Using ABINIT with PBEsol, maximum atomic spin moment and Fermi velocity were computed for 6 crystals that contain cobalt, and these values make up the table below. The crystal structures used here had previously been relaxed with PBE. The mean atomic mass is not a calculated result: it follows directly from the formula.

\begin{tabular}{lrrr}
\hline
crystal & max. spin moment of an atom (μB) & mean Fermi velocity (×10⁵ m/s) & mean atomic mass (u) \\
\hline
CoBC (P-6m2) & 1.5 & 1.9 & 27.3 \\
TiVMnCo (P4mm) & 0.0 & 2.2 & 53.2 \\
TiCo (CsCl type) & 0.0 & 3.0 & 53.4 \\
FeCo (CsCl type) & 2.8 & 3.5 & 57.4 \\
CoAg (WC type) & 1.8 & 3.0 & 83.4 \\
HfCo (CsCl type) & 0.8 & 3.5 & 118.7 \\
\hline
\end{tabular}

For TiVMnCo the mean atomic mass is 53.2 u, for TiCo it is 53.4 u, nearly equal. Their Fermi velocity, however, is 2.2 ×10⁵ m/s and 3.0 ×10⁵ m/s respectively. Mean atomic mass and Fermi velocity tend to move together here, a higher mean atomic mass mostly coming with a higher Fermi velocity. Against the tendency, CoAg combines a higher mean atomic mass than FeCo (83.4 u against 57.4 u) with a Fermi velocity that is lower (3.0 ×10⁵ m/s against 3.5 ×10⁵ m/s).